Listed here are 10 crystals of space group Pm-3m with their shear modulus and band gap, calculated at the LDA level using Quantum ESPRESSO.

```
crystal,shear modulus (GPa),band gap (eV)
Sc3GaPb,39.3,0.0
BaPb3Se4,26.4,0.4
Sc3PbS4,51.8,0.0
Sc3AlN,96.6,0.0
Li4IBr3,20.0,4.8
Sr3SnTe4,22.6,0.6
Ca4SeO3,62.9,2.5
Ba3CdF8,26.5,4.5
SrPb3S4,33.5,0.2
Li4H3I,20.9,3.4
```

A higher shear modulus usually goes with a smaller band gap in this table. The tendency does not hold for Ca4SeO3 and SrPb3S4. The shear modulus is 62.9 GPa for Ca4SeO3 and 33.5 GPa for SrPb3S4, so it is higher for Ca4SeO3, whereas the band gap of Ca4SeO3 (2.5 eV) is larger than that of SrPb3S4 (0.2 eV). Another case I found runs against the trend as well. For Ba3CdF8 the shear modulus is 26.5 GPa and for Sr3SnTe4 it is 22.6 GPa, so Ba3CdF8 has the higher shear modulus. Even so, the band gap of Ba3CdF8, 4.5 eV, is larger than that of Sr3SnTe4, 0.6 eV. A similar shear modulus need not mean a similar band gap. BaPb3Se4 and Ba3CdF8 have shear moduli of 26.4 GPa and 26.5 GPa, but band gaps of 0.4 eV and 4.5 eV.